The calculations covered 15 crystals that contain silicon. They were done in UPET 0.3.1 with PET-OMAD-S. The table records the minimum optical phonon frequency, transverse speed of sound and elastic constant C13 for each.

```json
[
  {"crystal": "Si3N4 (P6_3/m)", "min. optical phonon at Γ (cm⁻¹)": 173, "transverse speed of sound (km/s)": 5.822, "C13 (GPa)": 116.71},
  {"crystal": "CrSi2 (P6_422)", "min. optical phonon at Γ (cm⁻¹)": 192, "transverse speed of sound (km/s)": 5.244, "C13 (GPa)": 121.52},
  {"crystal": "Si3Ge (P-4m2)", "min. optical phonon at Γ (cm⁻¹)": 114, "transverse speed of sound (km/s)": 3.902, "C13 (GPa)": 59.05},
  {"crystal": "SrAlSiH (P3m1)", "min. optical phonon at Γ (cm⁻¹)": 158, "transverse speed of sound (km/s)": 3.529, "C13 (GPa)": 24.46},
  {"crystal": "SrMgSi (P4/nmm)", "min. optical phonon at Γ (cm⁻¹)": 99, "transverse speed of sound (km/s)": 3.238, "C13 (GPa)": 25.34},
  {"crystal": "SiGeO4 (I-4)", "min. optical phonon at Γ (cm⁻¹)": 157, "transverse speed of sound (km/s)": 3.047, "C13 (GPa)": 19.70},
  {"crystal": "SiGe3 (P-4m2)", "min. optical phonon at Γ (cm⁻¹)": 84, "transverse speed of sound (km/s)": 3.031, "C13 (GPa)": 49.32},
  {"crystal": "Si4Ge3Pb2C3 (P3m1)", "min. optical phonon at Γ (cm⁻¹)": 35, "transverse speed of sound (km/s)": 2.858, "C13 (GPa)": 45.22},
  {"crystal": "HfSiC2 (P-4m2)", "min. optical phonon at Γ (cm⁻¹)": 208, "transverse speed of sound (km/s)": 2.747, "C13 (GPa)": 121.02},
  {"crystal": "BaGaSiH (P3m1)", "min. optical phonon at Γ (cm⁻¹)": 113, "transverse speed of sound (km/s)": 2.710, "C13 (GPa)": 27.34},
  {"crystal": "SrAg2Si2 (I4/mmm)", "min. optical phonon at Γ (cm⁻¹)": 88, "transverse speed of sound (km/s)": 2.696, "C13 (GPa)": 60.85},
  {"crystal": "Si5Ge3Sn2 (R3m)", "min. optical phonon at Γ (cm⁻¹)": 31, "transverse speed of sound (km/s)": 2.640, "C13 (GPa)": 46.15},
  {"crystal": "Mg2SiGeSe6 (R3)", "min. optical phonon at Γ (cm⁻¹)": 92, "transverse speed of sound (km/s)": 2.443, "C13 (GPa)": 36.17},
  {"crystal": "ZnCu2SiSe4 (I-42m)", "min. optical phonon at Γ (cm⁻¹)": 64, "transverse speed of sound (km/s)": 2.321, "C13 (GPa)": 59.26},
  {"crystal": "Ga2PdSi2 (P-3m1)", "min. optical phonon at Γ (cm⁻¹)": 75, "transverse speed of sound (km/s)": 2.137, "C13 (GPa)": 62.58}
]
```

A higher minimum optical phonon frequency generally went with a higher transverse speed of sound. This was a tendency, not a strict rule. The tendency failed for HfSiC2 and Si3Ge. HfSiC2 had a higher minimum optical phonon frequency (208 cm⁻¹ against 114 cm⁻¹). But its transverse speed of sound of 2.747 km/s was lower than the 3.902 km/s of Si3Ge. HfSiC2 had the highest minimum optical phonon frequency in the table, 208 cm⁻¹. Si5Ge3Sn2 had the lowest, 31 cm⁻¹.